The minimum optical phonon frequency and mean nearest-neighbour distance were calculated for 9 crystals of two elements. The method is PET-OMAD-S. The program is UPET.

```
crystal   structure  min. optical phonon at Γ (cm⁻¹)  mean nearest-neighbour distance (Å)
BaSi           Cmcm                               63                               2.9099
AuSn      NiAs type                               49                               2.8163
InPd3    Cu3Au type                              121                               2.8070
Y2Se3          R-3c                               55                               2.8024
TaPd         P4/mmm                              124                               2.7869
NbMo3          P2/m                              175                               2.7271
Rh4Ru3         C2/m                              126                               2.6428
Si3Sn         P-4m2                               84                               2.4302
GeO2            R32                              −63                               1.7467
```

The mean nearest-neighbour distance varies without a clear pattern as the minimum optical phonon frequency changes. The mean nearest-neighbour distance ranges from 1.7467 Å for GeO2 to 2.9099 Å for BaSi. In the table, a negative phonon frequency stands for an imaginary frequency. An imaginary frequency means that the structure is not stable in this form.